# Mean nearest-neighbour distance and electron affinity across films with (010) faces

Here we give calculated mean nearest-neighbour distance and electron affinity for 18 films with (010) faces. All values come from r2SCAN runs in VASP 6.6.1.

| crystal | crystal structure | film | mean nearest-neighbour distance (Å) | electron affinity (eV) |
|---|---|---|---|---|
| In2O3(010) | Pbcn | 8.3 Å | 2.106 | 5.753 |
| Cu2GeS3(010) | Cc | 5.6 Å | 2.218 | 5.261 |
| NbVO5(010) | Cm | 7.4 Å | 1.734 | 4.978 |
| TaVO5(010) | P2_1/m | 3.7 Å | 1.761 | 4.955 |
| Al2GaAs2P(010) | Imm2 | 5.9 Å | 2.394 | 4.837 |
| Ga4Sb3As(010) | Cm | 6.4 Å | 2.550 | 4.626 |
| GaIn2SbAs2(010) | Imm2 | 6.4 Å | 2.569 | 4.207 |
| Al4Sb2AsP(010) | Cm | 8.3 Å | 2.450 | 4.129 |
| Ga3As2P(010) | Imm2 | 17.8 Å | 2.387 | 4.023 |
| Al2GaInN4(010) | Cm | 4.8 Å | 1.871 | 4.013 |
| GaAlAs2(010) | Cm | 10.0 Å | 2.431 | 3.814 |
| PbCl2(010) | Pnma | 4.5 Å | 2.765 | 3.758 |
| ScAl5N6(010) | C2/m | 8.8 Å | 1.946 | 3.694 |
| ZrHfO4(010) | Pc | 10.1 Å | 2.056 | 3.429 |
| ZrTiO4(010) | P2_1/m | 3.8 Å | 1.862 | 3.381 |
| YSc2AlInN5(010) | Imm2 | 6.9 Å | 2.190 | 2.585 |
| Sr3As4(010) | Fdd2 | 8.9 Å | 2.768 | 2.482 |
| BaCSNCl(010) | P2_1/m | 4.6 Å | 1.948 | 2.027 |

Of all entries, In2O3(010) has the largest electron affinity, at 5.753 eV, and BaCSNCl(010) the smallest, at 2.027 eV. Here the electron affinity does not follow the mean nearest-neighbour distance in any obvious way. ScAl5N6(010) and BaCSNCl(010) have nearly the same mean nearest-neighbour distance (1.946 Å and 1.948 Å) but clearly different electron affinities (3.694 eV and 2.027 eV).